**Numerical results for films with (110) faces that contain cobalt: density of states near the Fermi level and maximum atomic spin moment**

The following table holds the density of states near the Fermi level and maximum atomic spin moment of 14 films with (110) faces that contain cobalt. The values come from calculations in the unnamed code with r2SCAN.

<table>
<tr><th>crystal</th><th>crystal structure</th><th>film</th><th>DOS within 0.2 eV of the Fermi level (states/eV per atom)</th><th>max. spin moment of an atom (μB)</th></tr>
<tr><td>Ta10CoRuMo8(110)</td><td>–</td><td>9 Å, Ru at the surface</td><td>0.7</td><td>1.6</td></tr>
<tr><td>Ta5CoMo4(110)</td><td>P4/mmm</td><td>6.8 Å</td><td>0.9</td><td>1.7</td></tr>
<tr><td>Mn5Zn2Al3Co10(110)</td><td>–</td><td>10 Å, Zn at the surface</td><td>0.7</td><td>3.5</td></tr>
<tr><td>FeCo(110)</td><td>CsCl type</td><td>12.1 Å</td><td>0.4</td><td>3.1</td></tr>
<tr><td>AlCoAgIr(110)</td><td>–</td><td>8 Å, Ag at the surface</td><td>0.5</td><td>2.0</td></tr>
<tr><td>Al2CoCu(110)</td><td>P4/mmm</td><td>10.1 Å</td><td>0.3</td><td>1.3</td></tr>
<tr><td>TaAlCo2(110)</td><td>Heusler</td><td>4.2 Å</td><td>0.8</td><td>1.0</td></tr>
<tr><td>Al2CoAg(110)</td><td>P4/mmm</td><td>8.1 Å</td><td>0.4</td><td>1.3</td></tr>
<tr><td>AlCoNiIr(110)</td><td>–</td><td>8 Å, Ni at the surface</td><td>0.7</td><td>1.9</td></tr>
<tr><td>Mn5Al3Co10Sn2(110)</td><td>–</td><td>10 Å, Sn at the surface</td><td>0.5</td><td>3.3</td></tr>
<tr><td>Al5CoRu4(110)</td><td>P4/mmm</td><td>6.3 Å</td><td>0.7</td><td>1.4</td></tr>
<tr><td>Al5Co4Pt(110)</td><td>P4/mmm</td><td>7.9 Å</td><td>0.4</td><td>1.3</td></tr>
<tr><td>Mn5Al3Co10Si2(110)</td><td>–</td><td>10 Å, Si at the surface</td><td>0.4</td><td>3.6</td></tr>
<tr><td>MnAlCo2(110)</td><td>Heusler</td><td>6.0 Å</td><td>0.5</td><td>3.5</td></tr>
</table>

The maximum atomic spin moment ranges from 1.0 μB for TaAlCo2(110) to 3.6 μB for Mn5Al3Co10Si2(110). No consistent trend connects the density of states near the Fermi level with the maximum atomic spin moment here. Averaged over the 4 crystals that contain manganese, the maximum atomic spin moment is 3.5 μB. For the remaining crystals it is 1.7 μB.